Computed minimum direct gap and mean nearest-neighbour distance of crystals of space group Fm-3m

Gathered in the table are 11 crystals of space group Fm-3m, together with their minimum direct gap and mean nearest-neighbour distance as calculated with SIESTA using vdW-DF-cx. Whether all of these crystals can be made is not something calculations of this kind can settle, and some of them exist only on paper.

```
crystal     minimum direct gap (eV)  mean nearest-neighbour distance (Å)
K3LaCl6                        4.65                               3.0252
Rb2TeCl6                       2.62                               2.8096
K3LaBr6                        3.93                               3.1789
Cs2AgBiCl6                     2.72                               2.8996
Rb2TiCl6                       2.11                               2.6055
Rb2SeCl6                       2.40                               2.7002
Li3Sb                          2.24                               2.8521
Rb2TeI6                        1.29                               3.2167
Rb2TeBr6                       2.04                               2.9752
Cs2LiLaCl6                     4.70                               2.8233
Cs2InAgCl6                     0.87                               2.7984
```

Knowing the mean nearest-neighbour distance of a crystal in this set says little about its minimum direct gap, since the two vary without any evident pattern. Replacing one element by the next heavier member of its group, as in Rb2TeCl6 2.62 eV, Rb2TeBr6 2.04 eV, Rb2TeI6 1.29 eV, lowers the minimum direct gap each time.